**Table of maximum atomic spin moment and maximum gap near the Fermi level for zinc-doped crystals**

I used CP2K with LDA to calculate the maximum atomic spin moment and maximum gap near the Fermi level for 6 zinc-doped crystals. The table gives the values I obtained. For the geometry of each crystal I used structures relaxed earlier with PBE.

| crystal | crystal structure | defect | max. spin moment of an atom (μB) | max. gap near the Fermi level (eV) |
|---|---|---|---|---|
| FeBO3 | R-3c | Zn-doped, cell of 40 atoms | 4.02 | 0.52 |
| AlNi2SbO6 | R3 | Zn-doped, cell of 40 atoms | 1.43 | 0.58 |
| InOF | Fddd | Zn-doped, cell of 24 atoms | 0.18 | 1.09 |
| GaIn3O6 | R3 | Zn-doped, cell of 40 atoms | 0.13 | 0.84 |
| AlGaIn2O6 | P-6m2 | Zn-doped, cell of 30 atoms | 0.11 | 1.49 |
| In2O3 | Ia-3 | Zn-doped, cell of 40 atoms | 0.11 | 0.64 |

In general I found that a larger maximum gap near the Fermi level goes together with a smaller maximum atomic spin moment, but not in every case. For Zn-doped InOF and Zn-doped In2O3, the relation is reversed. The maximum gap near the Fermi level of Zn-doped InOF is larger (1.09 eV against 0.64 eV), but its maximum atomic spin moment is larger (0.18 μB against 0.11 μB).